The table below holds 9 films with (010) faces. Its columns give the ionisation energy, electron affinity and minimum direct gap. The values come from calculations with PBE in VASP 6.6.1. These calculations use structures that were relaxed with r2SCAN.

```
crystal          crystal structure              film  ionisation energy (eV)  electron affinity (eV)  minimum direct gap (eV)
NbVO5(010)                      Cm             9.2 Å                    6.68                   4.988                      1.8
NaNO2(010)                    Imm2            10.8 Å                    6.29                   4.331                      2.0
AlGaAsP(010)                    Cm            11.8 Å                    5.29                   4.203                      1.6
Al2GaAs3(010)                 Imm2            12.1 Å                    5.14                   4.076                      1.6
Nb2O5(010)                    Pmmn             6.4 Å                    5.79                   3.868                      2.8
Si5Sn(010)                    Imm2  11.9 Å, H-capped                    4.28                   3.662                      0.6
Tl3AsSe2S(010)                  Cm             9.6 Å                    4.64                   3.293                      1.4
Li3Al2GaO6(010)               C2/m             4.3 Å                    5.39                   2.936                      2.5
Y2Si2O7(010)                P2_1/c             5.4 Å                    6.09                   2.369                      3.7
```

The largest minimum direct gap in the table is that of Y2Si2O7(010). The smallest is that of Si5Sn(010). Crystals with a higher ionisation energy mostly have a larger minimum direct gap as well. This is a tendency, not a strict rule. Compare NbVO5(010) with Nb2O5(010). The ionisation energy of NbVO5(010) is higher, 6.68 eV against 5.79 eV. But the minimum direct gap of NbVO5(010) is smaller, 1.8 eV against 2.8 eV. The mean minimum direct gap is 2.6 eV for the 5 crystals that contain oxygen. It is 1.3 eV for the others.